The following table gives the mean nearest-neighbour distance, net spin moment per atom and formation energy for 6 crystals of space group Cmmm that contain platinum. Every entry is the result of an r2SCAN calculation performed with VASP.

| crystal | mean nearest-neighbour distance (Å) | net moment per atom (μB) | formation energy (eV/atom) |
|---|---|---|---|
| Al4CoPtRu2 | 2.543 | 0.1 | −0.82 |
| Al4CoPtIr2 | 2.543 | 0.2 | −0.94 |
| Al4CoPtRh2 | 2.541 | 0.2 | −0.99 |
| Al4CoCu2Pt | 2.528 | 0.1 | −0.53 |
| Mn2Ni9Pt | 2.510 | 1.2 | −0.16 |
| Fe2Ni9Pt | 2.468 | 1.1 | −0.10 |

A higher formation energy goes, in most cases, with a smaller mean nearest-neighbour distance. I note an exception in Al4CoPtRu2 and Al4CoPtRh2. Although Al4CoPtRu2 has a higher formation energy (−0.82 eV/atom) than Al4CoPtRh2 (−0.99 eV/atom), its mean nearest-neighbour distance of 2.543 Å is larger than the 2.541 Å found for Al4CoPtRh2. The formation energy ranges from −0.99 eV/atom for Al4CoPtRh2 to −0.10 eV/atom for Fe2Ni9Pt. Some of these crystals exist only on paper, and calculations of this kind cannot settle whether all of them can be made.